We calculated the maximum atomic orbital moment and maximum atomic spin moment for 10 crystals that contain nickel with PBEsol+SOC in VASP 6.6.1. The results are given in the table. All crystal structures had been relaxed beforehand with PBEsol. Unlike the other columns, the mean atomic mass was not calculated but taken from the chemical formula.

| crystal | structure | max. orbital moment of an atom (μB) | max. spin moment of an atom (μB) | mean atomic mass (u) |
|---|---|---|---|---|
| InNi3 | P6_3/mmc | 0.013 | 0.163 | 72.72 |
| NiCu | P-3m1 | 0.032 | 0.375 | 61.12 |
| NiAu | R-3m | 0.051 | 0.412 | 127.83 |
| NiCl3 | R-3c | 0.041 | 0.472 | 41.26 |
| CaCoNiGe2 | I-4m2 | 0.043 | 0.542 | 60.59 |
| Al8CoNiPt2Ru4 | I4/mmm | 0.029 | 0.560 | 70.50 |
| FeNi2 | CdI2 type | 0.064 | 2.434 | 57.74 |
| AlFeNiIr | Pmmm | 0.091 | 2.681 | 83.44 |
| La2MnNiO6 | R-3 | 0.124 | 2.853 | 48.74 |
| Fe3Ni7PdPt | Pmmm | 0.070 | 2.926 | 73.32 |

Crystals with a larger maximum atomic orbital moment mostly had a larger maximum atomic spin moment as well, though the tendency was not strict. One exception was NiAu. Its maximum atomic orbital moment of 0.051 μB was larger than the 0.029 μB of Al8CoNiPt2Ru4, but its maximum atomic spin moment of 0.412 μB was smaller than the 0.560 μB of Al8CoNiPt2Ru4. The 3 crystals that contain iron had a mean maximum atomic spin moment of 2.680 μB, against 0.768 μB for the rest. Of all entries, Fe3Ni7PdPt had the largest maximum atomic spin moment (2.926 μB) and InNi3 the smallest maximum atomic spin moment (0.163 μB).